We calculated the density, net spin moment per atom and mean nearest-neighbour distance of 15 crystals that contain niobium with PBE, using VASP, and collected the results in this table. The mean atomic mass column comes straight from the chemical formula, not from the calculations.

\begin{tabular}{lrrrr}
\hline
crystal & density (g/cm³) & net moment per atom (μB) & mean nearest-neighbour distance (Å) & mean atomic mass (u) \\
\hline
ScNbFe4 (P-6m2) & 7.4 & 0.97 & 2.556 & 60.2 \\
NbVSe4 (Cmmm) & 5.6 & 0.25 & 2.510 & 76.6 \\
TiNbS4 (P-4m2) & 4.0 & 0.16 & 2.446 & 44.8 \\
TaNbVMoS8 (Pmmm) & 4.8 & 0.11 & 2.391 & 56.4 \\
Nb2VN3 (Immm) & 7.6 & 0.20 & 2.138 & 46.5 \\
Sr2NbRuO6 (I4/m) & 6.0 & 0.10 & 2.132 & 46.5 \\
Sr2NbFeO6 (P4/mmm) & 5.5 & 0.38 & 2.117 & 42.0 \\
Ca2NbMnO6 (P4/mmm) & 4.4 & 0.36 & 2.080 & 32.4 \\
TiTa2NbO8 (Cmmm) & 7.4 & 0.10 & 2.031 & 52.6 \\
Zr2TiNbO8 (P-4m2) & 5.7 & 0.03 & 2.023 & 37.6 \\
NbRuO4 (Cmmm) & 6.2 & 0.17 & 2.014 & 43.0 \\
NbVO4 (Cmmm) & 5.2 & 0.32 & 2.001 & 34.6 \\
TaNbV2O8 (C222) & 5.6 & 0.32 & 1.990 & 42.0 \\
TaNbV2O8 (Imm2) & 6.2 & 0.33 & 1.981 & 42.0 \\
Li2NbMn3O8 (C2/m) & 4.3 & 0.28 & 1.927 & 28.5 \\
\hline
\end{tabular}

Among these, ScNbFe4 has the largest mean nearest-neighbour distance (2.556 Å) and Li2NbMn3O8 has the smallest mean nearest-neighbour distance (1.927 Å). On the whole, a larger mean nearest-neighbour distance goes along with a higher mean atomic mass in this table. Not every pair fits. The mean nearest-neighbour distance of Ca2NbMnO6 is larger than that of TaNbV2O8 (C222) (2.080 Å against 1.990 Å), and still the mean atomic mass of Ca2NbMnO6 is lower (32.4 u against 42.0 u). Keep in mind that these results say nothing about whether each crystal can be made. Some are known only from calculations.